# Computed values for crystals of space group P-62m: minimum optical phonon frequency, maximum zone-centre phonon frequency without LO shift and mean nearest-neighbour distance

I calculated the minimum optical phonon frequency, maximum zone-centre phonon frequency without LO shift and mean nearest-neighbour distance of 17 crystals of space group P-62m with PET-OMAD-S, using UPET, and put the results in the table below. The average atomic mass is fixed by the formula, so it doesn't depend on the calculations.

| crystal | min. optical phonon at Γ (cm⁻¹) | max. phonon at Γ, no LO shift (cm⁻¹) | mean atomic mass (u) | mean nearest-neighbour distance (Å) |
|---|---|---|---|---|
| YGaSn | 43.25 | 185.49 | 92.45 | 2.79 |
| CaInGe | 62.68 | 190.28 | 75.84 | 2.90 |
| SrAs | 85.80 | 224.46 | 81.27 | 2.84 |
| Pd5Mo | 113.05 | 232.39 | 104.68 | 2.71 |
| Hf3Ga2Cu4 | 85.91 | 233.13 | 103.23 | 2.51 |
| Hf3Cu4As2 | 82.35 | 239.31 | 104.39 | 2.51 |
| Rh5Mo | 163.55 | 241.75 | 101.75 | 2.66 |
| K5NaSe3 | −31.00 | 243.06 | 50.60 | 3.05 |
| NaSrP | 89.17 | 245.33 | 47.19 | 2.99 |
| Ti5Ta | 110.64 | 286.07 | 70.05 | 2.86 |
| PdWGe | 101.76 | 294.95 | 120.96 | 2.48 |
| Ti3P2Se3 | −51.22 | 337.59 | 55.31 | 2.51 |
| Pt6Si2Pb | −94.04 | 364.82 | 159.32 | 2.50 |
| In3CuTe2S3 | −76.40 | 368.57 | 84.38 | 2.42 |
| Mg4PCl5 | 63.67 | 380.25 | 30.54 | 2.49 |
| Al3CuTe2S3 | −53.29 | 454.56 | 55.10 | 2.31 |
| ZrTa2N3 | 169.65 | 730.52 | 82.52 | 2.14 |

The mean nearest-neighbour distance and the maximum zone-centre phonon frequency without LO shift run against each other fairly well: a larger mean nearest-neighbour distance mostly means a lower maximum zone-centre phonon frequency without LO shift, with some exceptions. One case that doesn't fit is K5NaSe3 compared with YGaSn. The mean nearest-neighbour distance of K5NaSe3 is 3.05 Å and that of YGaSn is 2.79 Å, but the maximum zone-centre phonon frequency without LO shift of K5NaSe3 (243.06 cm⁻¹) is higher than the 185.49 cm⁻¹ of YGaSn. Likewise, NaSrP has a larger mean nearest-neighbour distance than Pd5Mo (2.99 Å compared with 2.71 Å), and still its maximum zone-centre phonon frequency without LO shift is higher, at 245.33 cm⁻¹ compared with 232.39 cm⁻¹. K5NaSe3 has the largest mean nearest-neighbour distance in the table at 3.05 Å, and ZrTa2N3 has the smallest mean nearest-neighbour distance at 2.14 Å. A negative frequency in this table stands for an imaginary one. Where I see one, I read it as a sign that the structure is not stable as it is.